## Films that contain silicon and their ionisation energy, minimum direct gap and electron affinity

The table lists the ionisation energy, minimum direct gap and electron affinity of 9 films that contain silicon. All values were calculated with rSCAN in VASP 6.6.1. The structures used here come from an earlier relaxation with r2SCAN.

```json
[
  {"crystal": "Si3Sn(010)", "crystal structure": "Fmm2", "film": "14.5 Å, H-capped", "ionisation energy (eV)": 4.5, "minimum direct gap (eV)": 0.8, "electron affinity (eV)": 3.9},
  {"crystal": "Si2SnN4(010)", "crystal structure": "P2_1/m", "film": "7.6 Å", "ionisation energy (eV)": 5.8, "minimum direct gap (eV)": 0.3, "electron affinity (eV)": 5.5},
  {"crystal": "HfSiO4(010)", "crystal structure": "Cmmm", "film": "16.4 Å", "ionisation energy (eV)": 7.4, "minimum direct gap (eV)": 2.0, "electron affinity (eV)": 5.4},
  {"crystal": "SiGeO4(110)", "crystal structure": "C222_1", "film": "14.9 Å", "ionisation energy (eV)": 8.7, "minimum direct gap (eV)": 4.9, "electron affinity (eV)": 3.8},
  {"crystal": "Mg2Si(311)", "crystal structure": "antifluorite", "film": "22.9 Å", "ionisation energy (eV)": 3.9, "minimum direct gap (eV)": 0.2, "electron affinity (eV)": 3.7},
  {"crystal": "ZrSiC2(11-20)", "crystal structure": "R3m", "film": "9.9 Å", "ionisation energy (eV)": 3.7, "minimum direct gap (eV)": 1.1, "electron affinity (eV)": 2.8},
  {"crystal": "LaTaSiGeO8(100)", "crystal structure": "I-4m2", "film": "10.4 Å", "ionisation energy (eV)": 7.2, "minimum direct gap (eV)": 3.1, "electron affinity (eV)": 4.2},
  {"crystal": "SiC(10-10)", "crystal structure": "wurtzite", "film": "8.0 Å, H-capped", "ionisation energy (eV)": 5.2, "minimum direct gap (eV)": 3.7, "electron affinity (eV)": 1.8},
  {"crystal": "Si2GeN4(010)", "crystal structure": "P2_1/m", "film": "5.9 Å", "ionisation energy (eV)": 6.4, "minimum direct gap (eV)": 2.0, "electron affinity (eV)": 4.5}
]
```

The minimum direct gap and the ionisation energy tend to rise together. There may be exceptions. An exception is SiC(10-10). Its minimum direct gap of 3.7 eV is larger than the 2.0 eV of HfSiO4(010). Its ionisation energy of 5.2 eV is lower than the 7.4 eV of HfSiO4(010). Group the crystals by whether they contain germanium. There are 3 that do, with a mean minimum direct gap of 3.3 eV. The others have a mean minimum direct gap of 1.4 eV.